### Crystals of space group P1 that contain arsenic: band gap and mean nearest-neighbour distance

The table below gives the band gap and mean nearest-neighbour distance of 8 crystals of space group P1 that contain arsenic, calculated with LDA in SIESTA. Mean atomic masses are taken from the formulae and do not come from the calculations.

```
crystal       band gap (eV)  mean nearest-neighbour distance (Å)  mean atomic mass (u)
Nb2SbAsO8             1.694                               1.9197                    43
Ta2SbAsO8             2.288                               1.9231                    57
Al3Ga4As7             1.153                               2.4452                    63
AlGaIn2As2P2          0.602                               2.4327                    67
Nb4AsP3               0.000                               2.5125                    67
Ga4In4As3P5           0.554                               2.4281                    70
AlGa2In2As5           0.421                               2.4817                    77
TaNbMo2As8            0.000                               2.5706                    89
```

Where the band gap is larger, the mean nearest-neighbour distance is generally smaller. One departure from the tendency involves Al3Ga4As7 and Ga4In4As3P5. Although Al3Ga4As7 has the larger band gap of the two, at 1.153 eV against 0.554 eV, its mean nearest-neighbour distance of 2.4452 Å is larger than the 2.4281 Å of Ga4In4As3P5. The mean band gap is 0.385 eV for the 3 crystals that contain phosphorus and 1.111 eV for the remainder.